# A comparison of electron mean free path at 300 K, formation energy, basal-plane phonon-limited resistivity at 300 K and c-axis product of resistivity and mean free path in crystals of space group P-6m2

The table below lists the electron mean free path at 300 K, formation energy, basal-plane phonon-limited resistivity at 300 K and c-axis product of resistivity and mean free path of 15 crystals of space group P-6m2, calculated with PBEsol in the unnamed plane-wave code.

```
crystal   electron mean free path at 300 K (nm)  formation energy (eV/atom)  basal-plane phonon-limited resistivity at 300 K (μΩ cm)  c-axis product of resistivity and mean free path (×10⁻¹⁶ Ω m²)
ZrMoN2                                      2.0                       −1.04                                                     72.8                                                          16.621
BaAlGa                                      3.0                       −0.35                                                     91.2                                                          41.540
TiW2N3                                      4.2                       −0.89                                                     29.1                                                          16.568
LaAlGa                                      4.5                       −0.60                                                     34.8                                                          23.980
TiTaN2                                      5.9                       −1.57                                                     31.0                                                           6.413
ZrTaN2                                      6.8                       −1.57                                                     29.5                                                           7.534
AlRu5                                       7.1                       −0.11                                                      9.2                                                          22.733
Nb2MoCN2                                    7.3                       −0.77                                                     22.4                                                         108.060
RhRu3                                       7.4                       −0.01                                                      7.6                                                           7.166
ZrVC2                                       7.8                       −0.32                                                     46.6                                                          10.051
CuPt3                                       7.9                       −0.04                                                      7.1                                                           7.836
Mo2SiP                                      8.3                       −0.58                                                     17.8                                                          13.558
InAu2Sb                                     9.4                       −0.16                                                     12.6                                                          15.153
Cu2SnSb                                    11.8                       −0.04                                                      8.0                                                          11.524
AlMoC2                                     15.4                        0.20                                                     10.2                                                           7.921
```

The highest basal-plane phonon-limited resistivity at 300 K in the table belongs to BaAlGa, with 91.2 μΩ cm. At the other end of the range lies CuPt3, with 7.1 μΩ cm. On the whole, a higher basal-plane phonon-limited resistivity at 300 K is accompanied by a shorter electron mean free path at 300 K.

An exception is ZrVC2. Its basal-plane phonon-limited resistivity at 300 K (46.6 μΩ cm) is higher than that of TiW2N3 (29.1 μΩ cm), yet its electron mean free path at 300 K, 7.8 nm, is longer than the 4.2 nm of TiW2N3. A further exception concerns InAu2Sb and RhRu3: InAu2Sb has the higher basal-plane phonon-limited resistivity at 300 K (12.6 μΩ cm against 7.6 μΩ cm), yet its electron mean free path at 300 K is longer than that of RhRu3 (9.4 nm against 7.4 nm).